For this exercise we take 7 crystals of space group R-3m and tabulate their formation energy and lattice parameter a. Every value was calculated with PBE+D4, using VASP 6.6.1.

<table>
<tr><th>crystal</th><th>formation energy (eV/atom)</th><th>a (Å)</th></tr>
<tr><td>Sb2TeSe2</td><td>-0.195</td><td>4.109</td></tr>
<tr><td>AgHF2</td><td>-1.271</td><td>3.779</td></tr>
<tr><td>NaHF2</td><td>-2.291</td><td>3.485</td></tr>
<tr><td>Bi2Te3</td><td>-0.233</td><td>4.384</td></tr>
<tr><td>CuCl2</td><td>-0.516</td><td>3.489</td></tr>
<tr><td>Sb2Se3</td><td>-0.272</td><td>4.023</td></tr>
<tr><td>Bi2Se3</td><td>-0.405</td><td>4.144</td></tr>
</table>

Crystals with a larger lattice parameter a tend, on the whole, to have a higher formation energy as well. This does not hold for every pair. Although the lattice parameter a of AgHF2 (3.779 Å) is larger than that of CuCl2 (3.489 Å), the formation energy of AgHF2 is lower: -1.271 eV/atom against -0.516 eV/atom.